## Crystals that contain boron: calculated formation energies

Using vdW-DF3-opt2 as implemented in Quantum ESPRESSO, we computed the formation energies of 13 crystals that contain boron. The table below summarizes these values. The column for mean atomic mass is derived from each formula and does not depend on the calculations.

| crystal | structure | formation energy (eV/atom) | mean atomic mass (u) |
|---|---|---|---|
| Al3B3Sb2PN3 | P31m | −0.45 | 35.82 |
| BP | zinc blende | −0.45 | 20.89 |
| TaB2 | I4_1/amd | −0.65 | 67.52 |
| ScAl2B3N6 | P31m | −1.03 | 17.95 |
| VB | Cmcm | −0.87 | 30.88 |
| AlB2 | P6/mmm | −0.05 | 16.20 |
| TiB2 | I4_1/amd | −1.08 | 23.16 |
| Sc2AlB3N6 | P31m | −0.95 | 19.45 |
| BP | NiAs type | 0.74 | 20.89 |
| NbB2 | I4_1/amd | −0.73 | 38.18 |
| MoB2 | I4_1/amd | −0.30 | 39.19 |
| BP | wurtzite | −0.43 | 20.89 |
| BP | rock salt | 0.60 | 20.89 |

The mean atomic mass does not follow the formation energy in any evident way across this set. Among these crystals, BP (NiAs type) has the highest formation energy at 0.74 eV/atom, while TiB2 has the lowest at −1.08 eV/atom. Of the entries, 5 crystals contain phosphorus, and their mean formation energy is 0.00 eV/atom, whereas the remaining crystals average −0.71 eV/atom. Calculations of this kind do not show whether all of these crystals can be made, and some of them exist only on paper.